### Calculated effective electron mass and band gap for crystals that contain bromine

The following table gives calculated effective electron mass and band gap for 7 crystals that contain bromine. The calculations used SCAN and were carried out with VASP. Prior to these calculations, all structures had been relaxed using r2SCAN. Unlike the other columns, the mean atomic mass is obtained from the formula alone.

<table>
<tr><th>crystal</th><th>structure</th><th>electron mass (mₑ)</th><th>band gap (eV)</th><th>mean atomic mass (u)</th></tr>
<tr><td>NaAuBr2</td><td>R-3m</td><td>0.270</td><td>1.18</td><td>94.9</td></tr>
<tr><td>Cs2SnBr4Cl2</td><td>I4/mmm</td><td>0.470</td><td>1.95</td><td>86.1</td></tr>
<tr><td>Cu3AgBr4</td><td>P-43m</td><td>0.180</td><td>0.73</td><td>77.3</td></tr>
<tr><td>K2SnBr6</td><td>Fm-3m</td><td>0.339</td><td>1.54</td><td>75.1</td></tr>
<tr><td>LaScBr4Cl2</td><td>Pm</td><td>1.961</td><td>2.79</td><td>71.8</td></tr>
<tr><td>K2SeBr6</td><td>Fm-3m</td><td>0.363</td><td>1.87</td><td>70.7</td></tr>
<tr><td>KBe2BBr2O3</td><td>R32</td><td>0.427</td><td>5.41</td><td>30.6</td></tr>
</table>

Crystals with a larger band gap tend to have a larger effective electron mass as well, although the relation is not strict. One case that departs from this is KBe2BBr2O3, whose band gap of 5.41 eV exceeds the 1.95 eV of Cs2SnBr4Cl2, while its effective electron mass of 0.427 mₑ is smaller than the 0.470 mₑ of Cs2SnBr4Cl2. The effective electron mass ranges from 0.180 mₑ for Cu3AgBr4 to 1.961 mₑ for LaScBr4Cl2.